Density, band gap and mean nearest-neighbour distance of crystals that contain tin from calculation

The following table gives calculated values of density, band gap and mean nearest-neighbour distance for 8 crystals that contain tin. The calculations were carried out in ABINIT at the AM05 level. The column giving the mean atomic mass is determined by the formula of each crystal rather than by the calculations.

```
crystal        structure  mean atomic mass (u)  density (g/cm³)  band gap (eV)  mean nearest-neighbour distance (Å)
TaIrSn      half-Heusler                   164             14.0            0.9                                 2.67
SiSn7               P3m1                   107              5.4            0.0                                 2.75
GeSn2Te2Se         P-3m1                   107              6.4            0.0                                 2.98
Ba2ZrSnO6          Fm-3m                    58              6.7            4.0                                 2.25
BaSrZrSnO6         F-43m                    53              6.3            4.3                                 2.23
Ca3SnO             Pm-3m                    51              3.9            0.0                                 2.59
SnO2              rutile                    50              6.9            1.0                                 2.07
Sr2ZrSnO6          Fm-3m                    48              5.8            4.2                                 2.21
```

As a rule, though not without exceptions, the crystals with a higher mean atomic mass are also those with a larger mean nearest-neighbour distance. Not all crystals follow the trend, as TaIrSn and GeSn2Te2Se show. The mean atomic mass is higher for TaIrSn (164 u versus 107 u), but the mean nearest-neighbour distance of TaIrSn, 2.67 Å, is smaller than that of GeSn2Te2Se, 2.98 Å.